## Crystals that contain arsenic: mean nearest-neighbour distance and density

11 crystals that contain arsenic were calculated with SevenNet-0 in SevenNet 0.13.0. The table gives their mean nearest-neighbour distance and density. Mean atomic mass comes from the formula, not from the calculations.

\begin{tabular}{lrrrr}
\hline
crystal & structure & mean nearest-neighbour distance (Å) & mean atomic mass (u) & density (g/cm³) \\
\hline
In4BiAs3 & P-43m & 2.74 & 111.6 & 5.76 \\
Ga4BiAs3 & Pmm2 & 2.53 & 89.1 & 5.73 \\
Ga4Sb2AsP & Cm & 2.49 & 78.5 & 5.08 \\
GaAl3As4 & P-43m & 2.48 & 56.3 & 3.97 \\
Ga3SbAsP & P3m1 & 2.46 & 72.8 & 4.94 \\
Al4SbAsP2 & Pmm2 & 2.43 & 45.8 & 3.27 \\
In7As2P3N2 & Cm & 2.41 & 76.8 & 5.38 \\
Ga2AsP & Ima2 & 2.41 & 61.3 & 4.59 \\
Mg3AsN & Pm-3m & 2.30 & 32.4 & 3.52 \\
CdGeAsN & P3m1 & 2.09 & 68.5 & 5.76 \\
Al2AsN & P-4m2 & 2.08 & 35.7 & 3.75 \\
\hline
\end{tabular}

In4BiAs3 has the largest mean nearest-neighbour distance in the table, 2.74 Å, and Al2AsN the smallest, 2.08 Å. Where the mean atomic mass is higher, the mean nearest-neighbour distance is usually larger too. In7As2P3N2 and GaAl3As4 go against this: In7As2P3N2 has the higher mean atomic mass (76.8 u against 56.3 u), yet its mean nearest-neighbour distance is smaller, 2.41 Å against 2.48 Å. CdGeAsN and Al4SbAsP2 also go against the tendency. The mean atomic mass of CdGeAsN is higher, 68.5 u compared with 45.8 u, while the mean nearest-neighbour distance of CdGeAsN is smaller, 2.09 Å compared with 2.43 Å for Al4SbAsP2.